Films with (110) faces: minimum direct gap, electron affinity, mean nearest-neighbour distance and surface energy

The table lists 11 films with (110) faces with their minimum direct gap, electron affinity, mean nearest-neighbour distance and surface energy. All values were calculated with PBEsol in Quantum ESPRESSO.

```
crystal       crystal structure    film  minimum direct gap (eV)  electron affinity (eV)  mean nearest-neighbour distance (Å)  surface energy (J/m²)
LiCl(110)             rock salt   3.6 Å                    5.258                    1.74                                2.287                    0.3
Zn2GeO4(110)              I-42d  12.6 Å                    2.116                    5.51                                1.813                    0.9
Sc4GaN5(110)               C2/m  11.9 Å                    0.882                    2.87                                2.074                    2.7
NaBr(110)             rock salt   4.2 Å                    3.951                    2.25                                2.788                    0.3
SrTe(110)             rock salt  11.7 Å                    1.313                    2.73                                3.241                    0.7
CaCl2(110)             fluorite   4.7 Å                    4.772                    1.87                                2.658                    0.2
AlN(110)            zinc blende  10.8 Å                    2.673                    3.06                                1.856                    2.4
MgSe(110)           zinc blende   8.4 Å                    2.786                    3.55                                2.517                    0.5
BN(110)             zinc blende   3.8 Å                    0.574                    5.87                                1.482                    3.5
VGaS4(110)                 Cmcm  16.9 Å                    0.625                    3.82                                2.158                    0.8
CsKF2(110)               P4/mmm   5.7 Å                    4.422                    0.81                                2.672                    0.1
```

Crystals with a higher surface energy tend to have a smaller minimum direct gap. The rule is not strict. LiCl(110) and CsKF2(110) break the pattern. With 0.3 J/m² against 0.1 J/m², LiCl(110) has the higher surface energy. Its minimum direct gap of 5.258 eV is larger than the 4.422 eV of CsKF2(110). The minimum direct gap ranges from 0.574 eV for BN(110) to 5.258 eV for LiCl(110). Take the averages. The 3 crystals that contain nitrogen come to 1.376 eV in minimum direct gap, and the rest to 3.155 eV.